We worked through 6 crystals of three elements in SevenNet 0.13.0, computing the transverse speed of sound, Young's modulus and density of each with SevenNet-0, and the results went into the table below.

```
crystal   structure  transverse speed of sound (km/s)  Young's modulus (GPa)  density (g/cm³)
HfTi2C3        Immm                             4.248                  353.0             7.76
YGa4N5         R-3m                             3.272                  195.3             6.72
NbSiC2        P-4m2                             3.204                  135.7             4.86
HfNbB2         R-3m                             3.072                  229.5             9.09
AlIn3O6         R-3                             3.034                  158.0             6.41
Co3IrSi4         R3                             2.865                  189.2             8.56
```

For density, the range ran from 4.86 g/cm³ for NbSiC2 up to 9.09 g/cm³ for HfNbB2. As a tendency rather than a strict rule, the crystals with the higher Young's moduli also had the higher densities. An exception we marked was HfTi2C3. Its Young's modulus of 353.0 GPa was higher than the 229.5 GPa of HfNbB2, but its density of 7.76 g/cm³ came out lower than the 9.09 g/cm³ of HfNbB2.